Films that contain arsenic: mean nearest-neighbour distance and surface energy

The table holds calculated mean nearest-neighbour distance and surface energy. It covers 12 films that contain arsenic. The method is SevenNet-l3i5, and the program is SevenNet 0.13.0.

```json
[
  {"crystal": "AlGaAsN(11-20)", "crystal structure": "P3m1", "film": "3.6 Å", "mean nearest-neighbour distance (Å)": 1.97, "surface energy (J/m²)": 0.113},
  {"crystal": "BaSrHgAs2(11-20)", "crystal structure": "P3m1", "film": "4.6 Å", "mean nearest-neighbour distance (Å)": 2.85, "surface energy (J/m²)": 0.310},
  {"crystal": "In2SbAs(11-20)", "crystal structure": "R3m", "film": "6.7 Å", "mean nearest-neighbour distance (Å)": 2.72, "surface energy (J/m²)": 0.339},
  {"crystal": "AlBAs2(11-20)", "crystal structure": "R3m", "film": "7.4 Å", "mean nearest-neighbour distance (Å)": 2.16, "surface energy (J/m²)": 0.417},
  {"crystal": "CdGeAs2(110)", "crystal structure": "I-42d", "film": "16.8 Å", "mean nearest-neighbour distance (Å)": 2.51, "surface energy (J/m²)": 0.445},
  {"crystal": "Ga4SbAs3(010)", "crystal structure": "Cm", "film": "8.2 Å", "mean nearest-neighbour distance (Å)": 2.47, "surface energy (J/m²)": 0.450},
  {"crystal": "GaIn2As3(11-20)", "crystal structure": "P3m1", "film": "6.3 Å", "mean nearest-neighbour distance (Å)": 2.57, "surface energy (J/m²)": 0.450},
  {"crystal": "Ga2InAsP2(010)", "crystal structure": "Cm", "film": "4.0 Å", "mean nearest-neighbour distance (Å)": 2.38, "surface energy (J/m²)": 0.497},
  {"crystal": "AlGa2As3(11-20)", "crystal structure": "P3m1", "film": "8.1 Å", "mean nearest-neighbour distance (Å)": 2.46, "surface energy (J/m²)": 0.589},
  {"crystal": "Ga4As3P(11-20)", "crystal structure": "R3m", "film": "6.0 Å", "mean nearest-neighbour distance (Å)": 2.42, "surface energy (J/m²)": 0.619},
  {"crystal": "GaAl3As4(010)", "crystal structure": "Cm", "film": "6.0 Å", "mean nearest-neighbour distance (Å)": 2.45, "surface energy (J/m²)": 0.622},
  {"crystal": "FeAs2(100)", "crystal structure": "Pnnm", "film": "7.9 Å", "mean nearest-neighbour distance (Å)": 2.35, "surface energy (J/m²)": 1.615}
]
```

No clear trend links mean nearest-neighbour distance and surface energy in these data.